## Exercise: comparing volume per atom and maximum atomic spin moment across crystals of two elements

The values in the table are not measured but calculated: volume per atom and maximum atomic spin moment for 10 crystals of two elements, obtained with rSCAN in VASP.

| crystal | structure | volume per atom (Å³) | max. spin moment of an atom (μB) |
|---|---|---|---|
| MnAu2 | I4/mmm | 16.74 | 4.1 |
| FePt | P4/mmm | 13.88 | 3.2 |
| FeCo | CsCl type | 11.36 | 3.0 |
| FeCo | Cmmm | 11.26 | 2.8 |
| Fe3Sn | Fm-3m | 13.66 | 2.8 |
| Fe2Sb | P4/nmm | 15.98 | 2.8 |
| FeSb | P6/mmm | 18.83 | 2.7 |
| CoO | rock salt | 9.27 | 2.7 |
| CoPd | P4/mmm | 13.10 | 2.1 |
| LaCo5 | P6/mmm | 14.56 | 1.8 |

Of the crystals in the table, MnAu2 has the largest maximum atomic spin moment, 4.1 μB, and LaCo5 the smallest, 1.8 μB. The maximum atomic spin moment does not follow the volume per atom in any clear way for these crystals. Averaged over the 5 crystals that contain cobalt, the maximum atomic spin moment is 2.5 μB, against 3.1 μB for the remaining crystals.